## Calculated minimum direct gaps of crystals that contain indium

This table collects the minimum direct gaps of 17 crystals that contain indium. The values come from G0W0@HSE06 calculations carried out in VASP. The crystal structures were relaxed beforehand with HSE06. Mean atomic mass is determined by the formula and was not calculated.

| crystal | mean atomic mass (u) | minimum direct gap (eV) |
|---|---|---|
| NbInO4 (P2/c) | 45.3 | 5.482 |
| ScAlIn2O6 (C2/m) | 39.8 | 3.674 |
| In2O3 (R-3c) | 55.5 | 3.139 |
| Sc2InN3 (C2/c) | 41.1 | 2.723 |
| AlInP2 (P3m1) | 50.9 | 2.719 |
| InAlN2 (P3m1) | 42.5 | 2.546 |
| Al3InP4 (Amm2) | 40.0 | 2.460 |
| InBN2 (R3m) | 38.4 | 2.310 |
| Al4InSb4P (I-4) | 74.1 | 2.164 |
| InB4Sb4P (I-4) | 67.6 | 1.728 |
| AlInAs2 (P3m1) | 72.9 | 1.671 |
| InAlSb2 (P3m1) | 96.3 | 1.352 |
| GaInAsP (Pmm2) | 72.6 | 1.344 |
| Ga4InSb4P (I-4) | 91.2 | 1.111 |
| AgInTe2 (I-42d) | 119.5 | 1.092 |
| CuInS2 (I-42d) | 60.6 | 1.042 |
| InAgSe2 (I-42d) | 95.2 | 0.988 |

At the two ends of the range in minimum direct gap stand NbInO4, with 5.482 eV, and InAgSe2, with 0.988 eV. Crystals with a larger minimum direct gap tend to have a lower mean atomic mass. An exception is NbInO4. With a larger minimum direct gap than InBN2 (5.482 eV and 2.310 eV), it has the higher mean atomic mass (45.3 u and 38.4 u). The 3 crystals that contain oxygen have a mean minimum direct gap of 4.098 eV, against 1.804 eV for the others.